### Mean nearest-neighbour distance and surface energy for a set of films with (11-20) faces

The table lists 15 films with (11-20) faces. For each one it gives the mean nearest-neighbour distance and surface energy. All values were calculated with PET-MAD-S 1.6 in UPET.

```
crystal	crystal structure	film	mean nearest-neighbour distance (Å)	surface energy (J/m²)
AlGaPN(11-20)	R3m	7.1 Å	1.973	0.6
HfNbC2(11-20)	P-6m2	6.4 Å	2.131	3.5
CuPt(11-20)	WC type	8.2 Å	2.556	2.1
InAlN2(11-20)	R3m	6.6 Å	1.896	1.6
WN(11-20)	wurtzite	4.3 Å	1.951	1.6
ScAlN2(11-20)	R-3m	4.5 Å	2.007	3.3
GaInP2(11-20)	R3m	8.0 Å	2.385	0.7
GaInSbP(11-20)	P3m1	8.4 Å	2.495	0.3
InCuSeS(11-20)	P3m1	6.0 Å	2.379	0.4
Al2SbAs(11-20)	P3m1	12.5 Å	2.498	0.6
AlInAs2(11-20)	P3m1	8.3 Å	2.480	0.6
ZnGeN2(11-20)	P3m1	8.0 Å	1.844	1.3
Al3Ga2As5(11-20)	R3m	8.0 Å	2.433	0.8
AlCu(11-20)	WC type	8.4 Å	2.483	1.3
PtRh(11-20)	R-3m	8.3 Å	2.633	2.4
```

The mean nearest-neighbour distance and the surface energy vary here without a clear connection. The mean nearest-neighbour distance ranges from 1.844 Å for ZnGeN2(11-20) up to 2.633 Å for PtRh(11-20).